Table of crystals that contain indium with maximum zone-centre phonon frequency without LO shift, Poisson's ratio and Young's modulus

This table holds maximum zone-centre phonon frequency without LO shift, Poisson's ratio and Young's modulus of 12 crystals that contain indium. None of it is measured. I calculated everything with MACE-MPA-0 in MACE 0.3.16.

| crystal | max. phonon at Γ, no LO shift (cm⁻¹) | Poisson's ratio | Young's modulus (GPa) |
|---|---|---|---|
| LuIn2N3 (Immm) | 493.25 | 0.2501 | 251 |
| MgAlInO4 (Imma) | 637.30 | 0.2919 | 197 |
| TiInH2O4 (Pm) | 2962.61 | 0.2719 | 154 |
| ZnGaIn3CdO8 (R3m) | 613.92 | 0.3347 | 131 |
| Ga7InAs3P5 (Cm) | 357.00 | 0.2761 | 101 |
| La3InO (Pm-3m) | 242.85 | 0.2704 | 94 |
| AlIn5As6 (Cm) | 323.49 | 0.3226 | 59 |
| GaInS3 (R32) | 322.39 | 0.3781 | 58 |
| AlGaInSb3 (P3m1) | 285.12 | 0.2936 | 57 |
| InCuAg2 (P3m1) | 181.50 | 0.3798 | 53 |
| GaIn6Sb7 (R3) | 192.69 | 0.3069 | 49 |
| In4Au (I4_1/a) | 119.70 | 0.4027 | 24 |

Crystals with a higher Young's modulus mostly have a lower Poisson's ratio. MgAlInO4 and La3InO go against this. MgAlInO4 has the higher Young's modulus (197 GPa against 94 GPa), yet its Poisson's ratio is higher: 0.2919 against 0.2704. The Young's modulus hardly differs between GaInS3 (58 GPa) and AlGaInSb3 (57 GPa). The Poisson's ratio does: 0.3781 against 0.2936.